We run UPET 0.3.1 with PET-MAD-S 1.6+D3(BJ) on 10 crystals of four elements and report their calculated maximum zone-centre phonon frequency without LO shift and formation energy in the table.

```
crystal              max. phonon at Γ, no LO shift (cm⁻¹)  formation energy (eV/atom)
LuAgNF (R3m)                                       491.33                      −1.682
Zr3TiSe4S4 (P3m1)                                  330.52                      −1.644
YScGaN3 (Pmmm)                                     687.31                      −1.424
YSc2Ga2N5 (Imm2)                                   697.52                      −1.333
HfGeSeS3 (P3m1)                                    388.86                      −1.012
ScAg2SbS4 (P2/m)                                   283.19                      −0.877
ZnHgTeSe (R3m)                                     180.34                      −0.400
Tl2Pt4Bi3I3 (Cm)                                   153.50                      −0.347
Ga3In2SbAs4 (I-4m2)                                261.64                      −0.336
AlGa2InSb4 (P3m1)                                  321.68                      −0.189
```

Crystals with a higher formation energy mostly have a lower maximum zone-centre phonon frequency without LO shift. AlGa2InSb4 and ZnHgTeSe run against this tendency: AlGa2InSb4 has the higher formation energy of the two (−0.189 eV/atom against −0.400 eV/atom), yet its maximum zone-centre phonon frequency without LO shift, 321.68 cm⁻¹, is higher than that of ZnHgTeSe, 180.34 cm⁻¹. Another exception involves YSc2Ga2N5 and LuAgNF. Although the formation energy of YSc2Ga2N5 is higher (−1.333 eV/atom against −1.682 eV/atom), the maximum zone-centre phonon frequency without LO shift of YSc2Ga2N5 is higher than that of LuAgNF (697.52 cm⁻¹ against 491.33 cm⁻¹). Splitting the table, we find a mean formation energy of −1.480 eV/atom for the 3 crystals that contain nitrogen and of −0.686 eV/atom for all others.